The table below gives the change in volume per atom and distance to the site's neighbours of 12 germanium-doped crystals that contain oxygen, calculated with rigid-ion Morse in LAMMPS.

<table>
<tr><th>crystal</th><th>crystal structure</th><th>defect</th><th>change in volume (%)</th><th>mean distance to neighbours (Å)</th></tr>
<tr><td>ZrO2</td><td>rutile</td><td>Ge-doped, cell of 24 atoms</td><td>-3.19</td><td>1.956</td></tr>
<tr><td>BaSnO3</td><td>cubic perovskite</td><td>Ge-doped, cell of 40 atoms</td><td>-1.87</td><td>1.957</td></tr>
<tr><td>ZnSnO3</td><td>R-3</td><td>Ge-doped, cell of 40 atoms</td><td>-1.52</td><td>1.906</td></tr>
<tr><td>TiO2</td><td>Fd-3m</td><td>Ge-doped, cell of 24 atoms</td><td>-1.38</td><td>1.722</td></tr>
<tr><td>SnO2</td><td>Pa-3</td><td>Ge-doped, cell of 48 atoms</td><td>-1.28</td><td>1.957</td></tr>
<tr><td>SrTiO3</td><td>cubic perovskite</td><td>Ge-doped, cell of 40 atoms</td><td>-0.90</td><td>1.917</td></tr>
<tr><td>Mg2SiSnO6</td><td>R3</td><td>Ge-doped, cell of 70 atoms</td><td>0.51</td><td>1.888</td></tr>
<tr><td>Si3SnO8</td><td>C2/m</td><td>Ge-doped, cell of 36 atoms</td><td>1.03</td><td>1.888</td></tr>
<tr><td>ZrSiO4</td><td>I4_1/amd</td><td>Ge-doped, cell of 36 atoms</td><td>1.41</td><td>1.685</td></tr>
<tr><td>Li2SiO3</td><td>Cmc2_1</td><td>Ge-doped, cell of 36 atoms</td><td>1.71</td><td>1.707</td></tr>
<tr><td>Ni2SiO4</td><td>spinel</td><td>Ge-doped, cell of 28 atoms</td><td>1.84</td><td>1.725</td></tr>
<tr><td>SiO2</td><td>P4_12_12</td><td>Ge-doped, cell of 24 atoms</td><td>4.68</td><td>1.709</td></tr>
</table>

A similar distance to the site's neighbours does not mean a similar change in volume per atom. For Ge-doped TiO2 and Ge-doped Ni2SiO4, the distance to the site's neighbours is 1.722 Å and 1.725 Å, while the change in volume per atom is -1.38 % and 1.84 %. As a rule, the change in volume per atom is smaller where the distance to the site's neighbours is larger, though the trend is not strict.

For Ge-doped Mg2SiSnO6 and Ge-doped TiO2, the relation is reversed. The distance to the site's neighbours of Ge-doped Mg2SiSnO6 is larger (1.888 Å against 1.722 Å), but its change in volume per atom is larger (0.51 % against -1.38 %). The mean distance to the site's neighbours is 1.919 Å among the 5 crystals that contain tin and 1.774 Å among those that do not.